# Calculated elastic constant C13 and electron mean free path at 300 K of crystals of two elements

This section reports the elastic constant C13 and electron mean free path at 300 K of 9 crystals of two elements. The values were calculated with the unnamed code, using PBEsol.

```
crystal  structure  C13 (GPa)  electron mean free path at 300 K (nm)
Pt4Mo         I4/m      234.0                                      6
PtRu5        P-6m2      198.9                                      6
NiRu5        P-6m2      181.3                                      6
TaW7         P-4m2      155.7                                     11
NbNi3     P6_3/mmc      143.0                                      9
InPd5          R32      127.6                                     15
ScCu2       I4/mmm       88.7                                     12
AlAg          R-3m       69.5                                     13
Al6Ru          R-3       67.6                                     13
```

An inverse relation between electron mean free path at 300 K and elastic constant C13 is observed: a longer electron mean free path at 300 K mostly goes with a lower elastic constant C13. A counterexample is InPd5, whose electron mean free path at 300 K (15 nm) is longer than that of AlAg (13 nm) but whose elastic constant C13 (127.6 GPa) is higher than the value for AlAg (69.5 GPa).